## Computed formation energy, mean nearest-neighbour distance and density, crystals that contain oxygen

The table below lists the formation energy, mean nearest-neighbour distance and density of 11 crystals that contain oxygen, which I calculated with MACE-MPA-0 in MACE. Unlike the other columns, the mean atomic mass follows directly from the formula.

```
crystal               structure  formation energy (eV/atom)  mean nearest-neighbour distance (Å)  mean atomic mass (u)  density (g/cm³)
Li3PO4                     Pnma                       −2.54                               1.7096                  14.5             2.33
Be3CdO4                      Pm                       −2.25                               1.6691                  25.4             4.28
Na2La2Si3O10             I4/mmm                       −2.86                               1.9132                  33.4             4.98
ZrHfAl4O10                 Amm2                       −3.28                               1.8958                  33.6             4.90
HfGa4Si2GeO14                Cm                       −2.40                               1.7589                  36.8             5.18
NbSb2AsO10                 Amm2                       −1.61                               1.8598                  40.8             4.18
MgZrTa2O8                    P2                       −3.16                               1.9695                  50.5             6.95
Sr2ZrHfO6                  Pmna                       −3.48                               2.1865                  54.1             6.33
HfCdO3         cubic perovskite                       −2.42                               2.2141                  67.8             8.23
Ba4CdO5                    I4/m                       −2.27                               2.5819                  74.2             6.10
Cs6Cl4O                    R-3c                       −1.81                               3.1247                  86.8             3.54
```

I get the largest mean nearest-neighbour distance for Cs6Cl4O, at 3.1247 Å, and the smallest mean nearest-neighbour distance for Be3CdO4, at 1.6691 Å. As a rule in this table, a higher mean atomic mass goes together with a larger mean nearest-neighbour distance. One pair that does not fit is HfGa4Si2GeO14 (mean atomic mass 36.8 u, mean nearest-neighbour distance 1.7589 Å) and Na2La2Si3O10 (mean atomic mass 33.4 u, mean nearest-neighbour distance 1.9132 Å). The mean atomic mass of HfGa4Si2GeO14 is higher, and still its mean nearest-neighbour distance is smaller.